## Results for crystals that contain sodium: density, volume per atom and shear modulus

The table below lists the density, volume per atom and shear modulus of 16 crystals that contain sodium, which I calculated with PBEsol in VASP. The mean atomic mass in the table is not a result of the calculations but follows directly from the chemical formula.

```json
[
  {"crystal": "NaAgH2O2", "structure": "Pma2", "mean atomic mass (u)": 27.48, "density (g/cm³)": 4.49, "volume per atom (Å³)": 10.170, "shear modulus (GPa)": 14},
  {"crystal": "NaLi3Al4O8", "structure": "C2", "mean atomic mass (u)": 17.48, "density (g/cm³)": 2.62, "volume per atom (Å³)": 11.074, "shear modulus (GPa)": 45},
  {"crystal": "NaNbN2", "structure": "R-3m", "mean atomic mass (u)": 35.98, "density (g/cm³)": 5.08, "volume per atom (Å³)": 11.767, "shear modulus (GPa)": 99},
  {"crystal": "NaLiTa2O6", "structure": "Fm-3m", "mean atomic mass (u)": 48.78, "density (g/cm³)": 6.62, "volume per atom (Å³)": 12.239, "shear modulus (GPa)": 113},
  {"crystal": "Na2SbPN4", "structure": "I-4", "mean atomic mass (u)": 31.84, "density (g/cm³)": 4.06, "volume per atom (Å³)": 13.033, "shear modulus (GPa)": 50},
  {"crystal": "NaCu3S2", "structure": "C2/m", "mean atomic mass (u)": 46.29, "density (g/cm³)": 4.84, "volume per atom (Å³)": 15.893, "shear modulus (GPa)": 17},
  {"crystal": "NaLi2LaP2", "structure": "P-3m1", "mean atomic mass (u)": 39.62, "density (g/cm³)": 3.53, "volume per atom (Å³)": 18.650, "shear modulus (GPa)": 45},
  {"crystal": "Na4MgZn3As4", "structure": "I-42m", "mean atomic mass (u)": 51.01, "density (g/cm³)": 4.12, "volume per atom (Å³)": 20.571, "shear modulus (GPa)": 24},
  {"crystal": "NaGaSe2", "structure": "R-3m", "mean atomic mass (u)": 62.66, "density (g/cm³)": 4.87, "volume per atom (Å³)": 21.374, "shear modulus (GPa)": 27},
  {"crystal": "Na6AsPSe8", "structure": "P-4", "mean atomic mass (u)": 54.73, "density (g/cm³)": 3.79, "volume per atom (Å³)": 23.947, "shear modulus (GPa)": 9},
  {"crystal": "NaHg", "structure": "CsCl type", "mean atomic mass (u)": 111.79, "density (g/cm³)": 7.65, "volume per atom (Å³)": 24.281, "shear modulus (GPa)": 6},
  {"crystal": "KNa3Cl4", "structure": "Pm-3m", "mean atomic mass (u)": 31.23, "density (g/cm³)": 2.11, "volume per atom (Å³)": 24.524, "shear modulus (GPa)": 13},
  {"crystal": "NaNdMgHg", "structure": "F-43m", "mean atomic mass (u)": 98.03, "density (g/cm³)": 6.24, "volume per atom (Å³)": 26.097, "shear modulus (GPa)": 12},
  {"crystal": "NaCl", "structure": "P6_3/mmc", "mean atomic mass (u)": 29.22, "density (g/cm³)": 1.80, "volume per atom (Å³)": 26.901, "shear modulus (GPa)": 6},
  {"crystal": "NaHgSb", "structure": "P6_3/mmc", "mean atomic mass (u)": 115.11, "density (g/cm³)": 6.69, "volume per atom (Å³)": 28.591, "shear modulus (GPa)": 13},
  {"crystal": "Na3LiTe2", "structure": "Pn-3m", "mean atomic mass (u)": 55.19, "density (g/cm³)": 3.08, "volume per atom (Å³)": 29.785, "shear modulus (GPa)": 11}
]
```

Separating the 3 crystals that contain oxygen from the rest gives mean shear moduli of 57 GPa and 26 GPa, respectively. As a rule, though with some exceptions, I find a smaller volume per atom for crystals whose shear modulus is higher. The tendency does not hold for NaLi2LaP2 and NaAgH2O2. The shear modulus of NaLi2LaP2 is higher (45 GPa, against 14 GPa for NaAgH2O2). Its volume per atom is larger (18.650 Å³, against 10.170 Å³).